Using SIESTA 5.4.2 with AM05, we calculated the elastic constant C44 and elastic constant C13 of 6 crystals of space group R-3m that contain oxygen. The table summarises these values.

```json
[
  {"crystal": "GaCuO2", "C44 (GPa)": 27.6, "C13 (GPa)": 105.80},
  {"crystal": "Na3AgO2", "C44 (GPa)": 2.7, "C13 (GPa)": 29.96},
  {"crystal": "NiO", "C44 (GPa)": 106.3, "C13 (GPa)": 187.67},
  {"crystal": "AgAu3O2", "C44 (GPa)": 2.2, "C13 (GPa)": 71.23},
  {"crystal": "InCuO2", "C44 (GPa)": 12.5, "C13 (GPa)": 102.89},
  {"crystal": "Cu3AgO2", "C44 (GPa)": 2.7, "C13 (GPa)": 88.89}
]
```

For the elastic constant C13, the two extremes are NiO, at 187.67 GPa, and Na3AgO2, at 29.96 GPa. Crystals with a higher elastic constant C44 mostly have a higher elastic constant C13 as well, although this is a tendency rather than a strict rule. An exception appears with Na3AgO2 and AgAu3O2. The elastic constant C13 of Na3AgO2 is lower (29.96 GPa, against 71.23 GPa for AgAu3O2), even though Na3AgO2 has the higher elastic constant C44 (2.7 GPa, against 2.2 GPa). The 3 crystals that contain silver have a mean elastic constant C13 of 63.36 GPa, while the others have a mean of 132.12 GPa.